## Debye temperature and volume per atom of crystals of three elements: calculated values

Using SevenNet 0.13.0 at the SevenNet-l3i5 level, the Debye temperature and volume per atom were worked out for 20 crystals of three elements, as the table shows. Unlike the other columns, the mean atomic mass required no calculation beyond the formula.

| crystal | structure | mean atomic mass (u) | elastic Debye temperature (K) | volume per atom (Å³) |
|---|---|---|---|---|
| Ba2CuSe3 | P-6 | 95.9 | 74.65 | 39.8 |
| In3Sb2As | P3m1 | 110.5 | 167.21 | 34.3 |
| SrCa2P2 | P-3m1 | 45.9 | 307.89 | 28.8 |
| Sn2Se3S | R-3m | 84.4 | 184.28 | 27.5 |
| Na6BrCl5 | Cmmm | 32.9 | 274.33 | 23.8 |
| Y4InCu3 | Im-3m | 82.6 | 239.14 | 22.9 |
| ErYCu2 | Heusler | 95.8 | 219.06 | 20.6 |
| NaAuO | Cmme | 78.7 | 120.31 | 19.6 |
| Al3NiPt | P3m1 | 66.9 | 349.07 | 15.0 |
| Ta3Si5Ge | C2 | 84.0 | 398.26 | 15.0 |
| SrCa2F6 | P-3m1 | 31.3 | 418.78 | 14.9 |
| Ta2MnFe | P4/mmm | 118.2 | 214.49 | 14.1 |
| Ca2AgO3 | C2/m | 39.3 | 431.19 | 14.0 |
| ScFeCo | Imma | 53.2 | 322.06 | 13.7 |
| Fe6SiSn | R-3m | 60.2 | 336.68 | 12.5 |
| Zr2HfN3 | I4/mmm | 67.2 | 527.42 | 12.1 |
| Zr2HfN3 | C2/c | 67.2 | 526.79 | 12.1 |
| ZrNbO4 | R-3m | 41.4 | 501.00 | 11.1 |
| TiMo3N4 | P2/m | 49.0 | 592.69 | 10.1 |
| AlFe3O6 | R3 | 29.1 | 655.70 | 10.1 |

The Debye temperature ranged from 74.65 K for Ba2CuSe3 to 655.70 K for AlFe3O6. Where the Debye temperature was higher, the volume per atom was usually smaller. A counterexample came from SrCa2P2 and NaAuO: with 307.89 K the Debye temperature of SrCa2P2 was higher than the 120.31 K of NaAuO, but its volume per atom of 28.8 Å³ was larger than 19.6 Å³. A similar departure appeared when Na6BrCl5 was set beside Ta2MnFe. Although the Debye temperature of Na6BrCl5 was higher, at 274.33 K to 214.49 K, its volume per atom was larger, at 23.8 Å³ against 14.1 Å³. Among the 3 crystals that contain nitrogen, the Debye temperature averaged 548.97 K, against 306.71 K among the rest.